### Crystals that contain oxygen: elastic constant C12, elastic constant C13, band gap and Young's modulus

This table gives elastic constant C12, elastic constant C13, band gap and Young's modulus for 6 crystals that contain oxygen. Calculations done in VASP at the PBEsol level.

\begin{tabular}{lrrrrr}
\hline
crystal & structure & C12 (GPa) & C13 (GPa) & band gap (eV) & Young's modulus (GPa) \\
\hline
MgO & P4\_2/mnm & 98 & 98.59 & 3.37 & 101 \\
Ba2NbFeO6 & P4/mmm & 93 & 90.28 & 0.00 & 223 \\
Mg6WSO12 & R-3 & 84 & 104.14 & 2.96 & 202 \\
Mg6CdO7 & I4/mmm & 71 & 95.87 & 1.44 & 246 \\
LaVO4 & I4\_1/amd & 39 & 78.04 & 3.00 & 95 \\
AlAsO4 & P3\_221 & 15 & 16.59 & 3.97 & 57 \\
\hline
\end{tabular}

Largest value of band gap is for AlAsO4 (3.97 eV). Smallest is for Ba2NbFeO6 (0.00 eV). Band gap and Young's modulus tend to move in opposite directions here. There are exceptions. MgO and LaVO4 go against this. Band gap: 3.37 eV for MgO, 3.00 eV for LaVO4. Young's modulus: 101 GPa for MgO, 95 GPa for LaVO4. So MgO has the larger band gap but the higher Young's modulus. Similar band gap, different Young's modulus: Mg6WSO12 (2.96 eV, 202 GPa) and LaVO4 (3.00 eV, 95 GPa).